# Computed longitudinal speed of sound, elastic constant C11, elastic constant C44 and lattice parameter a for crystals of space group F-43m that contain selenium

I computed the longitudinal speed of sound, elastic constant C11, elastic constant C44 and lattice parameter a of 9 crystals of space group F-43m that contain selenium at the PET-OMat-S level with UPET, and the table below summarizes the values.

| crystal | longitudinal speed of sound (km/s) | C11 (GPa) | C44 (GPa) | a (Å) |
|---|---|---|---|---|
| AlMo4Se8 | 4.510 | 123.57 | 45 | 10.27 |
| InMo4Se8 | 4.106 | 106.31 | 36 | 10.42 |
| LiAlCo4Se8 | 4.351 | 95.07 | 34 | 10.21 |
| Sc4MnZnSe8 | 4.482 | 82.92 | 28 | 11.12 |
| VAl4HgSe8 | 4.369 | 81.82 | 38 | 10.88 |
| MnAl4HgSe8 | 4.398 | 81.64 | 42 | 10.89 |
| LiInCo4Se8 | 3.872 | 78.96 | 23 | 10.38 |
| LiScCo4Se8 | 3.773 | 73.94 | 11 | 10.35 |
| Al4GaHgSe8 | 4.093 | 72.20 | 32 | 10.97 |

I obtain the highest longitudinal speed of sound for AlMo4Se8, with 4.510 km/s, and the lowest for LiScCo4Se8, with 3.773 km/s. In general, the longitudinal speed of sound is higher where the elastic constant C44 is higher, though not in every case. The tendency does not hold for InMo4Se8 and Sc4MnZnSe8. The elastic constant C44 of InMo4Se8 is higher (36 GPa, against 28 GPa for Sc4MnZnSe8). Its longitudinal speed of sound is lower (4.106 km/s, against 4.482 km/s). Of the crystals in the table, 3 contain lithium. Their mean longitudinal speed of sound is 3.999 km/s, while that of the others is 4.326 km/s.